Results on elastic constant C12 and mean nearest-neighbour distance for crystals that contain hafnium

The table below lists the elastic constant C12 and mean nearest-neighbour distance of 11 crystals that contain hafnium, as calculated with SevenNet-0 in SevenNet.

```
crystal	C12 (GPa)	mean nearest-neighbour distance (Å)
HfTi2N2O (I4mm)	324	2.108
HfVW2N2 (P4mm)	275	2.114
HfVB2 (P4/mmm)	217	2.306
HfNbSi2O8 (I-4)	183	1.747
HfVMnOs (F-43m)	152	2.687
MgHfO3 (R-3)	121	2.046
Zr2Hf2O (P4/mmm)	120	2.438
Hf2PC (R3m)	94	2.235
Zr3Hf (P-6m2)	86	3.190
Hf2GaC (P6_3/mmc)	78	2.449
Hf2AlCu (P3m1)	77	2.706
```

- Where the mean nearest-neighbour distance is larger, the elastic constant C12 is usually lower.
- The comparison of HfVB2 with MgHfO3 runs against this tendency. Although the mean nearest-neighbour distance of HfVB2 is larger, at 2.306 Å compared with 2.046 Å, its elastic constant C12 of 217 GPa is higher than the 121 GPa of MgHfO3.
- The largest mean nearest-neighbour distance in the table belongs to Zr3Hf (3.190 Å), the smallest to HfNbSi2O8 (1.747 Å).